# Point defects in crystals that contain nickel: maximum atomic spin moment and density of states near the Fermi level

Below are the maximum atomic spin moment and density of states near the Fermi level of 6 point defects in crystals that contain nickel. All values come from calculations with LDA in FLEUR MaX-R8.1. Relaxation of the crystal structures had been done beforehand with PBEsol.

```
crystal,crystal structure,defect,max. spin moment of an atom (μB),DOS within 0.4 eV of the Fermi level (states/eV per atom)
Ni4CuAuSn2,R-3m,25% Fe,1.828,0.769
FeCo4Ni,P3m1,"6.25% Ga, +1% biaxial strain in the (0001) plane",2.089,1.275
Al5Ni2Ru3,P2/m,16.7% Mn,2.110,0.420
Fe4CoNi3,Cmmm,16.7% Pt,2.369,1.266
FeCoNiPt,Pmmm,25% Al,2.723,0.992
FeNiPdPt,Pmmm,25% Co,2.982,0.976
```

The highest density of states near the Fermi level in the table belongs to FeCo4Ni with 6.25% Ga (1.275 states/eV per atom), the lowest to Al5Ni2Ru3 with 16.7% Mn (0.420 states/eV per atom). No clear link between the maximum atomic spin moment and the density of states near the Fermi level appears among these crystals. On average, the density of states near the Fermi level is 1.178 states/eV per atom for the 3 crystals that contain cobalt and 0.722 states/eV per atom for the rest. Consider FeCo4Ni with 6.25% Ga and Al5Ni2Ru3 with 16.7% Mn: the maximum atomic spin moments are nearly equal, 2.089 μB and 2.110 μB, but the densities of states near the Fermi level are 1.275 states/eV per atom and 0.420 states/eV per atom.